We ran PET-MAD-S 1.6 calculations in UPET for 13 crystals of space group Cmc2_1 that contain oxygen and report their volume per atom and density in the following table. No calculation was needed for the mean atomic mass, which is given by the formula.

```
crystal,mean atomic mass (u),volume per atom (Å³),density (g/cm³)
Hf2N2O,80.20,20.348,6.54
Si2P2O,26.82,18.550,2.40
Li4ZrS3O,25.68,17.543,2.43
BaMo2Se2O11,41.45,15.438,4.46
Ge2N2O,37.85,13.750,4.57
LaTaO4,63.98,13.627,7.80
Na2SiO3,20.34,12.721,2.66
Li2SnO3,30.10,11.940,4.19
Si2N2O,20.04,11.898,2.80
Li2GeO3,22.42,10.535,3.53
TiAl2O5,22.73,10.186,3.71
Mg3Ti2O7,23.39,10.072,3.86
Li2SiO3,14.99,9.710,2.56
```

The mean atomic mass and the volume per atom broadly follow each other in this table: where one is higher, the other is mostly larger. Against the tendency, the volume per atom of LaTaO4 is smaller than that of Si2P2O (13.627 Å³ against 18.550 Å³), even though LaTaO4 has the higher mean atomic mass (63.98 u against 26.82 u).